The table below lists the distance to the site's neighbours, maximum gap near the Fermi level and change in volume per atom of 12 point defects in crystals that contain oxygen, as calculated with r2SCAN in the unnamed plane-wave code.

```
crystal   crystal structure                                                              defect  mean distance to neighbours (Å)  max. gap near the Fermi level (eV)  change in volume (%)
SiGeO4                 Cmmm                                          Ga-doped, cell of 48 atoms                            1.930                               3.927                  1.72
YCuO2                  R-3m                                          Hf-doped, cell of 28 atoms                            2.112                               2.736                 −1.90
V2O5                   Pmmn                                          Se-doped, cell of 28 atoms                            2.124                               1.095                 12.16
MgZn2O3               I-4m2  Y-doped, −2.4% biaxial strain in the (001) plane, cell of 30 atoms                            2.132                               1.869                  2.82
LuGaO3               P6_3cm                                          Ti-doped, cell of 30 atoms                            2.169                               3.381                 −2.07
ZrSiO4             I4_1/amd                                           W-doped, cell of 48 atoms                            2.179                               2.828                 −0.52
ZrO2               I4_1/amd                                                                5% F                            2.250                               4.518                  0.76
GeO2                 P3_121                                                            2.08% Se                            2.278                               2.578                  2.66
InO                  I4/mmm                                                              25% Pb                            2.307                               0.266                  9.67
In2O3                  R-3c                                          Bi-doped, cell of 40 atoms                            2.334                               1.313                  1.66
Y2O3                   Ia-3                                          Si-doped, cell of 40 atoms                            2.512                               2.078                  2.33
Sr2Hf3O8               C2/m                                           P-doped, cell of 26 atoms                            2.587                               2.089                  3.50
```

The change in volume per atom and the maximum gap near the Fermi level tend to move in opposite directions: where the change in volume per atom is larger, the maximum gap near the Fermi level is mostly smaller. The tendency does not hold in every case. Compare Ga-doped SiGeO4 and Hf-doped YCuO2: the former has the larger change in volume per atom (1.72 % against −1.90 %), but its maximum gap near the Fermi level is larger (3.927 eV against 2.736 eV). The maximum gap near the Fermi level ranges from 0.266 eV for InO with 25% Pb to 4.518 eV for ZrO2 with 5% F.